Band gap, surface energy and mean nearest-neighbour distance of films with (11-20) faces

For 18 films with (11-20) faces, the band gap, surface energy and mean nearest-neighbour distance were calculated with r2SCAN. The calculations were done in VASP. The table shows the results.

```
crystal,crystal structure,film,band gap (eV),surface energy (J/m²),mean nearest-neighbour distance (Å)
Al2InP3(11-20),P3m1,8.0 Å,1.759,0.861,2.36
GaInP2(11-20),R3m,10.0 Å,1.327,0.732,2.39
BaAgAs(11-20),P6_3/mmc,6.8 Å,0.185,0.830,2.81
GaAs(11-20),wurtzite,10.2 Å,1.569,0.627,2.43
Ga2In3Sb2As3(11-20),R3m,6.5 Å,0.544,0.526,2.59
Al3In2P5(11-20),R3m,8.0 Å,1.718,0.826,2.39
Cd2PI(11-20),P3m1,4.3 Å,2.538,0.222,2.55
CaCuP(11-20),P6_3/mmc,4.0 Å,1.151,1.148,2.40
Al2AsP(11-20),R3m,7.9 Å,1.630,0.923,2.36
MgGeSb2(11-20),P3m1,6.6 Å,0.000,0.350,2.65
Ga2In3As3P2(11-20),R3m,8.3 Å,1.496,0.636,2.47
Ba2N(11-20),R-3m,5.9 Å,0.000,0.385,2.48
Al2O3(11-20),R3m,9.1 Å,4.102,1.726,1.79
Rb2PtC2(11-20),P-3m1,11.0 Å,0.927,0.354,2.09
GaInSb2(11-20),R3m,9.1 Å,0.877,0.454,2.70
Al2GaN3(11-20),P-3m1,5.8 Å,0.564,2.810,1.91
WMoN2(11-20),P-6m2,5.7 Å,0.000,1.959,2.09
NbVC(11-20),P3m1,6.0 Å,0.000,3.304,2.02
```

Most crystals with a larger mean nearest-neighbour distance show a lower surface energy. This does not have to hold for every pair. The trend does not hold for BaAgAs(11-20) and Rb2PtC2(11-20). BaAgAs(11-20) has a mean nearest-neighbour distance of 2.81 Å, while Rb2PtC2(11-20) has 2.09 Å. However, BaAgAs(11-20) has a surface energy of 0.830 J/m², which is higher than the 0.354 J/m² of Rb2PtC2(11-20). I split the table into two groups. The 3 crystals that contain nitrogen have a mean surface energy of 1.718 J/m². For the rest, the mean is 0.901 J/m². The table spans values of the surface energy from 0.222 J/m² to 3.304 J/m². The top value is found for NbVC(11-20). The bottom value is found for Cd2PI(11-20).